# Films with (110) faces that contain tellurium, calculated ionisation energy and minimum direct gap

The table below lists the ionisation energy and minimum direct gap of 7 films with (110) faces that contain tellurium, calculated at the PBEsol level with VASP 6.6.1. Relaxed structures from PBE served as the starting point for these calculations.

| crystal | crystal structure | film | ionisation energy (eV) | minimum direct gap (eV) |
|---|---|---|---|---|
| Sn4PbTe5(110) | I4/mmm | 12.9 Å | 4.3 | 0.6 |
| GaCuTe2(110) | I-42d | 8.6 Å | 4.8 | 0.9 |
| HgTe(110) | zinc blende | 11.7 Å | 5.0 | 0.3 |
| Sb4Te3Se3(110) | C2/m | 7.0 Å | 5.0 | 0.8 |
| ZnTe(110) | zinc blende | 19.7 Å | 5.2 | 1.3 |
| LiInTe2(110) | I-42d | 13.8 Å | 5.6 | 1.6 |
| Si5Te2S8(110) | – | 10 Å, Te at the surface | 5.8 | 1.7 |

At the top of the range for ionisation energy is Si5Te2S8(110), with 5.8 eV. At the bottom is Sn4PbTe5(110), with 4.3 eV. Crystals whose ionisation energy is higher mostly show a larger minimum direct gap as well. This does not hold for every pair. HgTe(110) has the higher ionisation energy (5.0 eV against 4.8 eV for GaCuTe2(110)), yet its minimum direct gap is smaller: 0.3 eV against 0.9 eV.